# Calculated Fermi velocity and density of states near the Fermi level of crystals of two elements

I've put the Fermi velocity and density of states near the Fermi level of 12 crystals of two elements into the table below. The figures come from PBE calculations run in PySCF 2.15.1. The structures had already been relaxed with PBEsol before any of these calculations. I worked out the mean atomic mass from each formula, so it isn't a product of the calculations.

```
crystal,structure,mean Fermi velocity (×10⁵ m/s),mean atomic mass (u),DOS within 0.2 eV of the Fermi level (states/eV per atom)
Si3C,P3m1,5.443,24,0.22
AlRh,CsCl type,5.787,65,0.26
LiAl3,Cu3Au type,12.084,22,0.31
AlCu,CsCl type,9.111,45,0.31
NiSi,NiAs type,7.236,43,0.42
NbC,NiAs type,5.000,52,0.46
NbC,zinc blende,5.406,52,0.49
BaSi2,P6/mmm,5.569,64,0.53
MnPt3,Cu3Au type,4.218,160,0.75
LaZn,CsCl type,4.448,102,0.97
CoF3,ReO3 type,2.169,29,0.98
CoBr3,ReO3 type,2.133,75,1.90
```

If you compare two crystals, the one with the higher Fermi velocity usually has the lower density of states near the Fermi level. NiSi has a higher Fermi velocity than Si3C (7.236 ×10⁵ m/s against 5.443 ×10⁵ m/s), but its density of states near the Fermi level, 0.42 states/eV per atom, is higher than that of Si3C, 0.22 states/eV per atom. CoF3 and CoBr3 have almost the same Fermi velocity (2.169 ×10⁵ m/s and 2.133 ×10⁵ m/s), but their density of states near the Fermi level differs clearly (0.98 states/eV per atom against 1.90 states/eV per atom).